**Table of densities for crystals that contain barium**

For 14 crystals that contain barium I calculated the densities with r2SCAN in the unnamed code. The results are in the table that follows. Mean atomic mass is fixed by the formula, so it is not a result of these calculations.

| crystal | structure | mean atomic mass (u) | density (g/cm³) |
|---|---|---|---|
| BaAu2H2 | P6/mmm | 106.66 | 10.5 |
| Ba2BiSb2 | Immm | 145.43 | 6.5 |
| BaZrO3 | Pmm2 | 55.31 | 6.2 |
| BaTiO3 | Cmmm | 46.64 | 6.1 |
| BaO | rock salt | 76.66 | 6.0 |
| BaZnSbF | P4/nmm | 85.87 | 5.9 |
| Ba2SeO | R-3m | 92.41 | 5.5 |
| Ba2SeO | P4/mmm | 92.41 | 5.1 |
| BaTe | NiAs type | 132.47 | 4.9 |
| Ba2SeS | R-3m | 96.42 | 4.6 |
| BaS | WC type | 84.70 | 4.3 |
| BaS | rock salt | 84.70 | 4.2 |
| BaS3 | P-42_1m | 58.38 | 3.8 |
| BaS | P6_3/mmc | 84.70 | 3.5 |

I find the highest density for BaAu2H2, 10.5 g/cm³, and the lowest density for BaS (P6_3/mmc), 3.5 g/cm³. There is no consistent pattern linking mean atomic mass to density among these entries. I split the table into the 5 crystals that contain sulfur and the remainder. The mean density is 4.1 g/cm³ in the first group and 6.3 g/cm³ in the second.